Listed here are 10 films with (110) faces with their band gap, electron affinity and mean nearest-neighbour distance. The values were calculated with PBEsol, using the unnamed plane-wave code.

```
crystal         crystal structure                   film  band gap (eV)  electron affinity (eV)  mean nearest-neighbour distance (Å)
Sn3Se3S2O(110)                  –  8 Å, O at the surface          0.601                    5.23                               2.4071
ZnO(110)                 P4_2/mnm                 17.6 Å          0.883                    5.09                               1.9154
Ba4P2O(110)                  Cmce                 16.2 Å          1.064                    1.51                               2.7834
GeO2(110)                  rutile                  9.4 Å          1.365                    6.30                               1.8513
ZnTe(110)             zinc blende                 10.7 Å          1.723                    3.42                               2.5911
ZnMoO4(110)                  P2/c                 10.8 Å          2.305                    5.81                               1.8224
Mg3ZnO4(110)               P4/mmm                  6.3 Å          2.344                    2.46                               2.0975
ZrTiO4(110)                  C2/m                  3.7 Å          3.812                    3.57                               1.8538
GaPO4(110)                 C222_1                  9.9 Å          3.929                    4.19                               1.5936
HfSiO4(110)              I4_1/amd                  7.0 Å          4.281                    3.59                               1.7209
```

There is a general tendency for the mean nearest-neighbour distance to be smaller in crystals with a larger band gap. The tendency does not hold for ZnTe(110) and ZnO(110). With a band gap of 1.723 eV, ZnTe(110) exceeds ZnO(110) (0.883 eV), while its mean nearest-neighbour distance of 2.5911 Å is larger than the 1.9154 Å of ZnO(110). Mg3ZnO4(110) and GeO2(110) also depart from the tendency: Mg3ZnO4(110) has the larger band gap (2.344 eV against 1.365 eV), yet its mean nearest-neighbour distance of 2.0975 Å is larger than the 1.8513 Å of GeO2(110). At one end of the range stands HfSiO4(110), with a band gap of 4.281 eV. At the other stands Sn3Se3S2O(110), with 0.601 eV.